**Results for crystals that contain germanium: volumes per atom**

The volumes per atom in the following table are calculated values. They were obtained with LDA in VASP 6.6.1 for 10 crystals that contain germanium. Unlike the other columns, the mean atomic mass comes straight from the formula and not from the calculations.

```
crystal    structure  mean atomic mass (u)  volume per atom (Å³)
SiGe            Pmna                  50.4                  21.1
MgGeSe3          R-3                  66.8                  21.8
Ge5Sn3         P-43m                  89.9                  26.7
PdGe            Pnma                  89.5                  15.6
Hg2GeSe4         I-4                 112.8                  25.2
Sr2GePbO6      Fm-3m                  55.1                  12.8
Ge3Sn         P6_3mc                  84.1                  25.4
Pd2SiGe       Pmn2_1                  78.4                  14.9
CdGeAs2        I-42d                  83.7                  24.5
ZrHf2GeO8       Pmm2                  54.1                  10.4
```

With 26.7 Å³, the volume per atom of Ge5Sn3 is the largest in this table. The volume per atom of ZrHf2GeO8, 10.4 Å³, is the smallest. Crystals with a higher mean atomic mass tend to have a larger volume per atom as well. One exception is PdGe, whose mean atomic mass of 89.5 u is higher than the 66.8 u of MgGeSe3, whilst its volume per atom, 15.6 Å³, is smaller than 21.8 Å³. Compare Ge5Sn3 and PdGe. Their mean atomic mass is almost equal, at 89.9 u and 89.5 u, while the volume per atom is 26.7 Å³ for Ge5Sn3 and 15.6 Å³ for PdGe.